## A table of maximum shift of a host atom and outward shift of the neighbours for zinc vacancies in crystals that contain oxygen

Let me start with what is in the table: 9 zinc vacancies in crystals that contain oxygen and their maximum shift of a host atom and outward shift of the neighbours, each value from a SevenNet calculation with SevenNet-l3i5.

```
crystal     crystal structure                                                               defect  max. shift of a host atom (Å)  mean outward shift of neighbours (Å)
ZnO               zinc blende                                         Zn vacancy, cell of 31 atoms                            0.2                                  0.20
ZnCdO2                   Pmm2  Zn vacancy, +1% biaxial strain in the (100) plane, cell of 31 atoms                            0.5                                  0.46
Zn4SiSnO8               F-43m                                         Zn vacancy, cell of 27 atoms                            0.2                                  0.11
MgZnO2                   P3m1                                         Zn vacancy, cell of 35 atoms                            0.4                                  0.25
MgZn4O5                   R3m                           Zn vacancy (site 1 of 4), cell of 29 atoms                            0.3                                  0.26
Zn2SiO4                 I-42d                                         Zn vacancy, cell of 27 atoms                            0.1                                  0.11
ZnAl2O4                spinel                                         Zn vacancy, cell of 27 atoms                            0.1                                  0.09
Mg5ZnO6                  Amm2                                         Zn vacancy, cell of 47 atoms                            0.2                                  0.16
Mg3Zn2CdO6                 Pm                           Zn vacancy (site 2 of 2), cell of 23 atoms                            0.3                                  0.24
```

Of all the crystals here, the Zn vacancy in ZnCdO2 gives the largest outward shift of the neighbours, 0.46 Å, and the Zn vacancy in ZnAl2O4 the smallest outward shift of the neighbours, 0.09 Å. There's a trend here: go to a larger maximum shift of a host atom and the outward shift of the neighbours tends to be larger too. Take the Zn vacancy in MgZnO2 and the Zn vacancy in MgZn4O5, though. The maximum shift of a host atom of the Zn vacancy in MgZnO2 is larger, 0.4 Å to 0.3 Å, but its outward shift of the neighbours, at 0.25 Å, is smaller than the 0.26 Å of the Zn vacancy in MgZn4O5.